I ran r2SCAN+D3(BJ) calculations in GPAW for 7 crystals of space group I4/mmm, and the table gives their density of states near the Fermi level, density and volume per atom. The mean atomic mass is fixed by the formula of each crystal, so it is not an output of the calculations.

| crystal | DOS within 0.2 eV of the Fermi level (states/eV per atom) | mean atomic mass (u) | density (g/cm³) | volume per atom (Å³) |
|---|---|---|---|---|
| NbF4 | 0.37 | 34 | 4.278 | 13.112 |
| BaAl4 | 0.24 | 49 | 3.494 | 23.315 |
| Sn2CS2 | 0.26 | 63 | 5.809 | 17.924 |
| Br | 0.42 | 80 | 4.638 | 28.605 |
| In | 0.40 | 115 | 7.468 | 25.530 |
| AuCl | 0.30 | 116 | 9.056 | 21.308 |
| I | 0.48 | 127 | 5.437 | 38.760 |

Where the volume per atom is larger, the mean atomic mass is mostly higher too. The tendency does not hold for Br and AuCl. With 28.605 Å³ against 21.308 Å³, Br has the larger volume per atom, but its mean atomic mass, 80 u, is lower than that of AuCl, 116 u.